The table lists the density and mean nearest-neighbour distance of 14 crystals of three elements, calculated with PBEsol in VASP.

| crystal | density (g/cm³) | mean nearest-neighbour distance (Å) |
|---|---|---|
| Ga5InN6 (C2/m) | 7.6 | 2.079 |
| VAlO4 (I4_1/a) | 4.0 | 1.755 |
| LiClO4 (P4_2/nmc) | 2.0 | 1.559 |
| GdScO3 (Pnma) | 6.7 | 2.119 |
| LaGeB12 (P4/mmm) | 4.0 | 1.849 |
| InAuSb2 (P3m1) | 7.4 | 2.694 |
| VPbSe3 (cubic perovskite) | 7.2 | 2.628 |
| CdCuP (P6_3/mmc) | 6.9 | 2.484 |
| ZrPtGe (P-43m) | 9.9 | 2.686 |
| LaOs4As12 (Im-3) | 9.6 | 2.496 |
| BaPd3O4 (Cmmm) | 6.9 | 2.117 |
| V2PSe (P-6m2) | 6.3 | 2.401 |
| In3Cu3Sn2 (Pmm2) | 7.9 | 2.673 |
| TlCu2Te2 (I4/mmm) | 8.3 | 2.778 |

At 2.778 Å, the mean nearest-neighbour distance of TlCu2Te2 is the largest in the table. At 1.559 Å, that of LiClO4 is the smallest. In most cases, the crystals with the larger mean nearest-neighbour distance also have the higher density. Exceptions exist. For InAuSb2, the mean nearest-neighbour distance is 2.694 Å and the density 7.4 g/cm³, for LaOs4As12 they are 2.496 Å and 9.6 g/cm³, so the mean nearest-neighbour distance of InAuSb2 is larger while its density is lower.